### Computed mean nearest-neighbour distance and surface energy for films with (010) faces

Calculations with PBEsol in VASP 6.6.1 give the mean nearest-neighbour distance and surface energy of 9 films with (010) faces, collected in the table.

```
crystal         crystal structure    film  mean nearest-neighbour distance (Å)  surface energy (J/m²)
In4SbAsP2(010)                 Cm  10.7 Å                                2.580                   0.52
HfWO4(010)                   Cmmm   3.5 Å                                1.984                   1.23
PdIrSi2(010)               Pmn2_1  10.8 Å                                2.397                   2.43
NbMo2(010)                   Fmmm  11.3 Å                                2.690                   2.87
PdSi(010)                    Pnma   6.8 Å                                2.372                   1.58
Sb4Te3Se3(010)               C2/m   8.3 Å                                2.678                   0.36
HfPdSi(010)                  Pnma   3.9 Å                                2.542                   2.23
RuTe2(010)                   Pnnm  12.8 Å                                2.575                   1.17
InAlN2(010)                Pna2_1   6.6 Å                                1.898                   1.86
```

The surface energy varies without a discernible dependence on the mean nearest-neighbour distance. Crystals that contain palladium, 3 in number, average 2.08 J/m² in surface energy, while the rest average 1.33 J/m². A nearly equal mean nearest-neighbour distance does not imply a similar surface energy: NbMo2(010) and Sb4Te3Se3(010) show 2.690 Å and 2.678 Å, but 2.87 J/m² and 0.36 J/m². Among these crystals, the surface energy of NbMo2(010) is highest, at 2.87 J/m². That of Sb4Te3Se3(010) is lowest, at 0.36 J/m².